The table below holds calculated values of elastic constant C44, maximum zone-centre phonon frequency without LO shift, shear modulus and elastic constant C12 for 8 crystals of space group R-3c. All of them come from PET-MAD-S 1.6 runs in UPET.

| crystal | C44 (GPa) | max. phonon at Γ, no LO shift (cm⁻¹) | shear modulus (GPa) | C12 (GPa) |
|---|---|---|---|---|
| ScBSe3 | 31.8 | 717.83 | 32.4 | 48 |
| ScBS3 | 35.8 | 816.02 | 36.5 | 63 |
| WSbAs3 | 41.3 | 274.23 | 30.3 | 119 |
| MgGeO3 | 56.9 | 806.85 | 66.5 | 97 |
| In2O3 | 68.0 | 610.90 | 69.7 | 152 |
| Ga2O3 | 82.2 | 684.77 | 99.5 | 177 |
| Sc2O3 | 93.2 | 646.08 | 86.8 | 154 |
| Al2O3 | 141.2 | 745.01 | 157.2 | 150 |

In most pairs of crystals, the one with the higher elastic constant C12 also has the higher elastic constant C44. Ga2O3 and Al2O3 go against this tendency: Ga2O3 has the higher elastic constant C12 (177 GPa against 150 GPa), yet its elastic constant C44 is lower (82.2 GPa against 141.2 GPa). Of the crystals, 5 contain oxygen. Their mean elastic constant C12 is 146 GPa, compared with 77 GPa for the rest.